Point defects in crystals that contain germanium: distance to the site's neighbours, change in volume per atom and density of states near the Fermi level

Values of distance to the site's neighbours, change in volume per atom and density of states near the Fermi level for 15 point defects in crystals that contain germanium are given below. They were calculated with VASP 6.6.1 at the PBE level.

| crystal | crystal structure | defect | mean distance to neighbours (Å) | change in volume (%) | DOS within 0.4 eV of the Fermi level (states/eV per atom) |
|---|---|---|---|---|---|
| LaAl2Ge2 | P-3m1 | Lu-doped, cell of 30 atoms | 3.027 | -1.6 | 0.36 |
| NbMoSi2Ge2 | Pm | 25% In | 2.912 | 4.1 | 0.50 |
| Zr4Co7Ge6 | Im-3m | 12.5% Hf | 2.802 | -0.2 | 0.54 |
| Ge7Sn3 | Cm | 16.7% Sb | 2.784 | 1.3 | 0.16 |
| SiGe4Sn3 | P3m1 | 25% Sb | 2.759 | 8.1 | 0.30 |
| WMo3Si4Ge4 | P4mm | As-doped, cell of 24 atoms | 2.708 | 1.0 | 0.22 |
| NiPd2IrGe2 | P4/nmm | 25% In | 2.702 | 4.5 | 0.37 |
| W3Si5Ge | Imm2 | As-doped, cell of 27 atoms | 2.679 | 1.0 | 0.19 |
| W3MoSi5Ge3 | Cm | 11.1% Zn | 2.676 | -0.1 | 0.23 |
| Si3Ge | R-3 | In-doped, cell of 32 atoms | 2.654 | 1.3 | 0.16 |
| GeSn2C | R3m | 25% P | 2.600 | -0.6 | 0.22 |
| CaPd2Ge2 | I4/mmm | 10% Ga | 2.540 | 0.2 | 0.51 |
| NiPd2RuGe2 | P-4m2 | Mn-doped, cell of 24 atoms | 2.524 | -0.2 | 0.60 |
| Si3GeC2 | Cmc2_1 | As-doped, cell of 24 atoms | 2.337 | 7.1 | 0.17 |
| Si2GeSnC2 | P3m1 | 12.5% N | 1.809 | -0.2 | 0.19 |

The distance to the site's neighbours does not follow the density of states near the Fermi level in any clear way in these data. The distance to the site's neighbours ranges from 1.809 Å for Si2GeSnC2 with 12.5% N to 3.027 Å for Lu-doped LaAl2Ge2.